Minimum direct gap and effective electron mass across crystals that contain aluminium

We report minimum direct gap and effective electron mass of 15 crystals that contain aluminium, all computed with mBJ using VASP 6.6.1. The calculations use structures previously relaxed with PBEsol.

| crystal | minimum direct gap (eV) | electron mass (mₑ) |
|---|---|---|
| AlBiO4 (P3_221) | 2.758 | 0.818 |
| NaAlH4 (P4_2/nmc) | 6.649 | 0.772 |
| YAlInN3 (P2_1) | 3.374 | 0.470 |
| AlIn2AsP2 (I-4m2) | 1.778 | 0.145 |
| Sc5AlGaN7 (Cm) | 2.027 | 0.445 |
| Al3InO6 (Pm) | 3.899 | 0.721 |
| SrZrAl2O6 (P4/mmm) | 3.212 | 0.819 |
| LuAlO3 (P-3m1) | 4.926 | 0.456 |
| AlInP2 (P3m1) | 2.385 | 0.422 |
| LiAlS2 (P3m1) | 2.622 | 0.343 |
| Al4SbAs3 (R3m) | 1.448 | 0.372 |
| ScAlN2 (R-3m) | 3.475 | 0.467 |
| AlAsO4 (P3_221) | 6.496 | 0.682 |
| Sc2AlGaO6 (P-6m2) | 5.437 | 0.695 |
| Al2InN3 (P3m1) | 2.017 | 0.284 |

Crystals with a larger effective electron mass mostly have a larger minimum direct gap as well. Compared with LuAlO3, AlBiO4 has a larger effective electron mass, 0.818 mₑ against 0.456 mₑ, but a smaller minimum direct gap, 2.758 eV against 4.926 eV. Averaged over the 6 crystals that contain oxygen, the effective electron mass is 0.699 mₑ. The remaining crystals average 0.413 mₑ. Among these crystals, SrZrAl2O6 shows the largest effective electron mass and AlIn2AsP2 the smallest, with 0.819 mₑ and 0.145 mₑ.